Densities of states near the Fermi level of crystals of three elements

The table lists densities of states near the Fermi level for 10 crystals of three elements, calculated with PBE in FLEUR. The crystal structures were relaxed beforehand with PBEsol. The mean atomic mass is not a calculated result. It follows from the formula.

| crystal | structure | mean atomic mass (u) | DOS within 0.2 eV of the Fermi level (states/eV per atom) |
|---|---|---|---|
| Ag2PdSn | P4/nmm | 110.2 | 0.36 |
| LuTiGe | P4/nmm | 98.5 | 0.85 |
| CoNiSn2 | Pnnm | 88.8 | 0.58 |
| Ru3SnC | Pm-3m | 86.8 | 0.31 |
| Ta2RuN3 | P-6 | 84.2 | 0.63 |
| YCo2Ge2 | I4/mmm | 70.4 | 0.62 |
| MgIn2Si2 | P4mm | 62.0 | 0.33 |
| AlGaNi6 | P4/mmm | 56.1 | 0.97 |
| Ti3Mo3Si4 | Amm2 | 54.4 | 0.75 |
| Mo2Si3C5 | P3m1 | 33.6 | 0.34 |

The density of states near the Fermi level is highest for AlGaNi6, at 0.97 states/eV per atom, and lowest for Ru3SnC, at 0.31 states/eV per atom. Here the density of states near the Fermi level says little about the mean atomic mass. The 3 crystals that contain tin have a mean density of states near the Fermi level of 0.42 states/eV per atom, the others one of 0.64 states/eV per atom.